Using Quantum ESPRESSO, the lattice parameter c, volume per atom and density of the 6 crystals of space group P-6m2 that contain oxygen collected in this table were computed with rev-vdW-DF2. As for the mean atomic mass, it is fixed by the formula and does not depend on the calculations.

| crystal | mean atomic mass (u) | c (Å) | volume per atom (Å³) | density (g/cm³) |
|---|---|---|---|---|
| ZnGa2SiO6 | 32.89 | 12.398 | 10.6 | 5.1 |
| CdSiO2 | 43.12 | 11.128 | 12.9 | 5.5 |
| WSeO | 92.94 | 11.832 | 15.6 | 9.9 |
| WTeO | 109.15 | 12.369 | 17.4 | 10.4 |
| Ga2SeSO | 53.30 | 16.724 | 16.9 | 5.3 |
| WSO | 77.30 | 11.431 | 14.6 | 8.8 |

In most cases, a larger volume per atom goes together with a higher mean atomic mass. This does not hold for Ga2SeSO compared with WSeO. With a larger volume per atom, 16.9 Å³ versus 15.6 Å³, Ga2SeSO nonetheless has a lower mean atomic mass, 53.30 u versus 92.94 u.